Below are 18 crystals of space group P3m1 with their maximum zone-centre phonon frequency without LO shift and density, as calculated using GPAW with PBE.

| crystal | max. phonon at Γ, no LO shift (cm⁻¹) | density (g/cm³) |
|---|---|---|
| Si2GeSn3 | 358.86 | 4.7 |
| LaAgTeO | 316.48 | 6.2 |
| K2Sn2SbP | 260.95 | 3.8 |
| B2SbAs | 650.66 | 5.6 |
| MgSnN2 | 645.65 | 4.9 |
| InBP2 | 692.89 | 4.2 |
| Zn3HgTe4 | 183.24 | 6.1 |
| ZnCd2S3 | 311.61 | 4.5 |
| Na3Li3Bi2 | 291.99 | 4.0 |
| TiMoC | 649.65 | 6.8 |
| Zn2CdHgS4 | 320.20 | 5.1 |
| Al3CuPt | 363.48 | 7.1 |
| ZnCd3Te4 | 172.42 | 5.5 |
| ZnCd3Te2Se2 | 185.49 | 5.5 |
| AlGa2Sb3 | 309.59 | 4.9 |
| MgSiN2 | 1025.74 | 3.0 |
| Al2InSb2As | 316.02 | 4.5 |
| Ga2BiAs | 233.03 | 6.2 |

In this set, knowing the density of a crystal says little about its maximum zone-centre phonon frequency without LO shift. Close in density (5.6 g/cm³ vs. 5.5 g/cm³), B2SbAs and ZnCd3Te4 still differ clearly in maximum zone-centre phonon frequency without LO shift: 650.66 cm⁻¹ against 172.42 cm⁻¹. At the top of the density range sits Al3CuPt with 7.1 g/cm³. At the bottom is MgSiN2 with 3.0 g/cm³.